## Calculated surface energy relative to the bulk and H2 and band gap for films with (010) faces

GPAW 26.7.0 was used with PBE for all entries. The table holds surface energy relative to the bulk and H2 and band gap. It covers 9 films with (010) faces.

| crystal | crystal structure | film | surface energy against bulk and H2 (J/m²) | band gap (eV) |
|---|---|---|---|---|
| Si3Ge(010) | Cc | 13.5 Å, H-capped | 0.122 | 0.0 |
| Si5Ge(010) | Imm2 | 11.7 Å, H-capped | 0.139 | 1.0 |
| Si3GeSn2(010) | Cm | 8.2 Å, H-capped | 0.162 | 0.9 |
| Si4GeSn(010) | Imm2 | 8.1 Å, H-capped | 0.185 | 0.9 |
| SiGe(010) | Amm2 | 9.9 Å, H-capped | 0.228 | 1.0 |
| Si2Ge3Sn(010) | Imm2 | 6.1 Å, H-capped | 0.234 | 0.9 |
| Si2Sn(010) | Imm2 | 12.4 Å, H-capped | 0.293 | 0.6 |
| SiGe5(010) | Imm2 | 18.2 Å, H-capped | 0.356 | 0.5 |
| Ge2Sn(010) | Imm2 | 6.4 Å, H-capped | 0.427 | 0.7 |

Ge2Sn(010) has the highest surface energy relative to the bulk and H2 in the table, at 0.427 J/m². Si3Ge(010) has the lowest, at 0.122 J/m². Sort the crystals by surface energy relative to the bulk and H2. The band gap then shows no clear order.